In this exercise we work with 15 crystals of space group P4/mmm that contain tin, whose elastic constant C13, elastic constant C12, elastic constant C11 and mean nearest-neighbour distance were computed at the PBE level in VASP 6.6.1.

```
crystal     C13 (GPa)  C12 (GPa)  C11 (GPa)  mean nearest-neighbour distance (Å)
HfAl2SnO6         117        148        338                                 1.99
ZrSnPb2O6          89        116        257                                 2.24
Rb2Sn2O5           30        104        134                                 2.25
Ba2TiSnO6          90         89        259                                 2.19
Zr2SnPbO6          87         88        295                                 2.26
Sr2TiSnO6          87         86        289                                 2.15
BaSn2PbO6          82         85        250                                 2.24
BaCaSn2O6          75         83        264                                 2.22
Sr3Zr2SnO9         75         73        298                                 2.24
NaLaSn2O6          89         68        273                                 2.20
CuSn               73         60         77                                 2.93
AlSnAsSe           21         54        110                                 2.83
Sn2TeS              8         46         81                                 3.08
LaIn2Sn            35         44         82                                 3.35
MgSnTe2            12         40         77                                 3.10
```

Of all entries, LaIn2Sn shows the largest mean nearest-neighbour distance (3.35 Å), while HfAl2SnO6 shows the smallest (1.99 Å). Next, set mean nearest-neighbour distance against elastic constant C13. On the whole, the crystals with a larger mean nearest-neighbour distance are those with a lower elastic constant C13. Compare Zr2SnPbO6 with BaCaSn2O6. With 2.26 Å against 2.22 Å, Zr2SnPbO6 has the larger mean nearest-neighbour distance, and still its elastic constant C13 is higher: 87 GPa against 75 GPa. We find a further exception in ZrSnPb2O6 and Sr2TiSnO6. Although ZrSnPb2O6 has the larger mean nearest-neighbour distance of the two, 2.24 Å compared with 2.15 Å, its elastic constant C13 (89 GPa) is higher than that of Sr2TiSnO6 (87 GPa). Both Rb2Sn2O5 and BaCaSn2O6 have close values of mean nearest-neighbour distance (2.25 Å and 2.22 Å), yet Rb2Sn2O5 has an elastic constant C13 of 30 GPa and BaCaSn2O6 one of 75 GPa.